**Results for crystals of space group I4/mmm that contain oxygen: net spin moments per atom**

We calculate net spin moments per atom for 9 crystals of space group I4/mmm that contain oxygen with r2SCAN, using VASP 6.6.1, and list them below. All structures were relaxed with PBE+U before these calculations. The formula alone fixes the mean atomic mass, so no calculation enters that column.

| crystal | mean atomic mass (u) | net moment per atom (μB) |
|---|---|---|
| Ba2Tl2FeO6 | 76 | 0.36 |
| Ba5Mn2SbO10 | 60 | 0.40 |
| Ba5Fe2SbO10 | 60 | 0.00 |
| La4Ni3O10 | 52 | 0.23 |
| Mn2Pb3O7 | 70 | 0.51 |
| SrLa2Ni2O7 | 50 | 0.17 |
| CdCo6O8 | 40 | 0.00 |
| Sr5Co2RuO10 | 45 | 0.17 |
| Sr3Fe2O6 | 43 | 0.00 |

Across the table, mean atomic masses and net spin moments per atom mostly rise together. Compare Ba5Fe2SbO10 with SrLa2Ni2O7: the mean atomic mass of Ba5Fe2SbO10 is higher at 60 u (against 50 u), but its net spin moment per atom of 0.00 μB is smaller than the 0.17 μB of SrLa2Ni2O7.